Exercise: comparing volume per atom, transverse speed of sound and longitudinal speed of sound across crystals that contain sodium

The table below lists the volume per atom, transverse speed of sound and longitudinal speed of sound of 8 crystals that contain sodium, all calculated with PBEsol in VASP.

\begin{tabular}{lrrr}
\hline
crystal & volume per atom (Å³) & transverse speed of sound (km/s) & longitudinal speed of sound (km/s) \\
\hline
Na2Tl (P6/mmm) & 27.6 & 1.187 & 2.26 \\
CsNaI2 (P4/mmm) & 47.1 & 1.211 & 2.30 \\
Na2AgI3 (P-3m1) & 30.6 & 1.420 & 2.75 \\
Na2PtH4 (I4/mmm) & 12.8 & 1.712 & 3.07 \\
KNaTe (P4/nmm) & 34.2 & 1.787 & 3.18 \\
NaGaSe2 (R-3m) & 21.4 & 2.362 & 4.15 \\
NaCdO2 (P4/mmm) & 12.1 & 2.727 & 5.26 \\
NaNbO3 (cubic perovskite) & 12.3 & 4.941 & 8.73 \\
\hline
\end{tabular}

Of all the crystals listed, CsNaI2 has the largest volume per atom, 47.1 Å³, while NaCdO2 has the smallest, 12.1 Å³. As a rule, a higher longitudinal speed of sound tends to come with a smaller volume per atom in this table, though not in every case. An exception appears with KNaTe and Na2Tl. Although KNaTe has the higher longitudinal speed of sound (3.18 km/s against 2.26 km/s), its volume per atom of 34.2 Å³ is larger than the 27.6 Å³ of Na2Tl.